Calculated quantities: band gaps. Set: 12 crystals that contain scandium. Method: WC. Program: SIESTA 5.4.2. The crystal structures were relaxed beforehand with r2SCAN. Mean atomic masses are obtained from the formulas, not from the calculations.

```
crystal,structure,band gap (eV),mean atomic mass (u)
ScTiO3,cubic perovskite,0.00,28.2
Sc3AlGaN5,I4mm,0.26,30.2
Sc2Al3InN6,P-3m1,1.09,30.8
Sc2ZnGeO6,P4/mmm,0.00,32.4
ScNb2VO8,C222,0.00,34.1
Sc5InN6,P2/m,0.45,35.3
Sc4InN5,Immm,0.51,36.5
Sc4InN5,I4/mmm,0.16,36.5
Sc3Ga2InN6,P3m1,1.00,39.4
YScN2,C2/m,0.00,40.5
ScBiO3,R-3c,1.92,60.4
Sc2AsTe,R-3m,0.00,73.1
```

In this set of crystals, mean atomic mass shows no clear dependence on band gap.